## Calculated band gaps of crystals of space group R-3m that contain oxygen

We used VASP 6.6.1 with optPBE-vdW to calculate the band gaps of 6 crystals of space group R-3m that contain oxygen. The table shows the values. The crystal structures had been relaxed beforehand with r2SCAN. The mean atomic mass needs no calculation. It follows from the formula.

| crystal | mean atomic mass (u) | band gap (eV) |
|---|---|---|
| Mg2Al3GaO8 | 23 | 4.72 |
| Mg2Sc3GaO8 | 27 | 3.80 |
| Mg2GaIn3O8 | 42 | 2.15 |
| CuPtO2 | 73 | 0.00 |
| Mg2Ti3GaO8 | 28 | 0.00 |
| CuPdO2 | 50 | 0.00 |

Crystals with a higher mean atomic mass mostly have a smaller band gap. Mg2GaIn3O8 and Mg2Ti3GaO8 go against this tendency. The mean atomic mass of Mg2GaIn3O8 is higher (42 u against 28 u), yet its band gap is larger (2.15 eV against 0.00 eV). Whether every crystal here can be made is not shown by calculations of this kind. Some of them exist only on paper.